Results for crystals of space group P-6m2 that contain nitrogen: volume per atom and density

Calculations with PBE in VASP gave the volume per atom and density listed here for 17 crystals of space group P-6m2 that contain nitrogen. The mean atomic mass followed directly from the chemical formula.

| crystal | mean atomic mass (u) | volume per atom (Å³) | density (g/cm³) |
|---|---|---|---|
| C3N2 | 12.8 | 6.94 | 3.1 |
| Be2CN | 11.0 | 7.82 | 2.3 |
| B3N2 | 12.1 | 8.14 | 2.5 |
| SiBN | 17.6 | 10.40 | 2.8 |
| Si5N | 25.7 | 12.43 | 3.4 |
| Ta3N2 | 114.2 | 12.91 | 14.7 |
| Sc2GaN2 | 37.5 | 14.05 | 4.4 |
| ZnSi3N | 32.7 | 14.87 | 3.7 |
| Ga5N | 60.4 | 16.30 | 6.2 |
| Mg5ZrN2 | 30.1 | 17.10 | 2.9 |
| MgSnN | 52.3 | 17.53 | 5.0 |
| MgZr2N | 55.2 | 18.04 | 5.1 |
| MgGe5N | 57.4 | 18.45 | 5.2 |
| ScAl4N | 27.8 | 19.23 | 2.4 |
| Zr5N | 78.4 | 19.80 | 6.6 |
| LaAl3N2 | 41.3 | 27.60 | 2.5 |
| Ho3N | 127.2 | 29.29 | 7.2 |

- Where the mean atomic mass was higher, the volume per atom was usually larger too.
- A counterexample was Ta3N2 compared with ScAl4N. Its mean atomic mass of 114.2 u exceeded the 27.8 u of ScAl4N, but its volume per atom of 12.91 Å³ was smaller than the 19.23 Å³ of ScAl4N.
- For volume per atom, the extremes were Ho3N at 29.29 Å³ and C3N2 at 6.94 Å³.